**Crystals of space group Cm that contain arsenic, longitudinal speed of sound, estimated Vickers hardness and formation energy**

Values for longitudinal speed of sound, estimated Vickers hardness and formation energy of 19 crystals of space group Cm that contain arsenic come from MACE-MPA-0 calculations run in MACE.

| crystal | longitudinal speed of sound (km/s) | estimated Vickers hardness (GPa) | formation energy (eV/atom) |
|---|---|---|---|
| Al2GaAsP2 | 6.5 | 6 | -0.52 |
| Al8In2As5P5 | 6.1 | 5 | -0.48 |
| Al4Ga4As5PN2 | 5.3 | 5 | -0.43 |
| Al3In2As2P3 | 5.7 | 5 | -0.42 |
| Al3Ga4As7 | 5.2 | 5 | -0.41 |
| Al2InAs3 | 5.0 | 4 | -0.39 |
| Al2Ga4SbAs2P3 | 5.4 | 5 | -0.39 |
| Ga7InAs3P5 | 5.3 | 6 | -0.37 |
| Al2Ga5InAs8 | 4.7 | 5 | -0.36 |
| Al3In2As4N | 5.0 | 4 | -0.34 |
| AlGa2In3As6 | 4.2 | 4 | -0.30 |
| GaIn2AsP2 | 4.7 | 4 | -0.27 |
| Ga2In4As5P | 4.2 | 4 | -0.27 |
| AlGa2Sb2As | 4.3 | 4 | -0.22 |
| AlGaInSb2As | 4.1 | 4 | -0.20 |
| In3SbAs2 | 3.6 | 3 | -0.19 |
| GaIn4Sb4As | 3.6 | 3 | -0.14 |
| GaIn5As2N4 | 4.6 | 5 | 0.00 |
| GaB5Sb5As | 5.2 | 6 | 0.32 |

The 8 crystals that contain phosphorus have a mean longitudinal speed of sound of 5.4 km/s, the others 4.5 km/s. A higher longitudinal speed of sound usually goes with a higher estimated Vickers hardness. An exception: Al8In2As5P5 has a higher longitudinal speed of sound than GaB5Sb5As (6.1 km/s, 5.2 km/s), and still its estimated Vickers hardness is lower (5 GPa, 6 GPa).

Some of these crystals exist only on paper, and calculations of this kind can't show which of them can be made.